# Calculated density of states near the Fermi level, density and mean nearest-neighbour distance of crystals of four elements

Listed below are the density of states near the Fermi level, density and mean nearest-neighbour distance of 9 crystals of four elements. All values were obtained from PBEsol calculations in Quantum ESPRESSO.

\begin{tabular}{lrrrr}
\hline
crystal & structure & DOS within 0.2 eV of the Fermi level (states/eV per atom) & density (g/cm³) & mean nearest-neighbour distance (Å) \\
\hline
Zr3Nb3SnSb & R3 & 1.37 & 8.3 & 2.7711 \\
VWCN & P3m1 & 0.54 & 11.4 & 2.0791 \\
NiCuPdSn & F-43m & 0.49 & 10.2 & 2.6396 \\
LiAlAuPb & F-43m & 0.42 & 9.1 & 2.9577 \\
TiAlWC & P6\_3mc & 0.42 & 8.6 & 2.2615 \\
CaNb2PbO6 & Amm2 & 0.32 & 6.9 & 2.1281 \\
SrCaW2O6 & P4/mmm & 0.31 & 8.0 & 2.1338 \\
AlGa4Sb3N2 & R3m & 0.22 & 5.6 & 2.2618 \\
CaMgCuO3 & Imm2 & 0.12 & 4.4 & 1.9717 \\
\hline
\end{tabular}

VWCN has the highest density of all entries, 11.4 g/cm³, while CaMgCuO3 has the lowest density, 4.4 g/cm³. A higher density is mostly accompanied by a higher density of states near the Fermi level in this table. Although the density of NiCuPdSn (10.2 g/cm³) is higher than that of Zr3Nb3SnSb (8.3 g/cm³), the density of states near the Fermi level of NiCuPdSn (0.49 states/eV per atom) is lower than that of Zr3Nb3SnSb (1.37 states/eV per atom). The mean density is 6.4 g/cm³ over the 3 entries that contain calcium and 8.9 g/cm³ over all other entries.